The table lists volume per atom and net spin moment per atom for 9 crystals of space group Imma, calculated with PBEsol in GPAW.

```
crystal	volume per atom (Å³)	net moment per atom (μB)
MnFe2Co	11.002	2.0
TiMnO3	10.383	1.0
CoCu	10.957	0.8
CeFeRu	16.201	0.5
LaVO3	11.789	0.4
CeCoRu	15.840	0.2
Na2AlNiF7	11.825	0.2
AlCuRu	12.794	0.2
CrCuSnS4	18.311	0.0
```

Sorting by volume per atom roughly reverses the order by net spin moment per atom: the larger the volume per atom, the smaller the net spin moment per atom, on the whole. Not every pair follows the rule. The volume per atom of CeFeRu is larger than that of Na2AlNiF7, 16.201 Å³ against 11.825 Å³, yet its net spin moment per atom, 0.5 μB, is larger than that of Na2AlNiF7, 0.2 μB.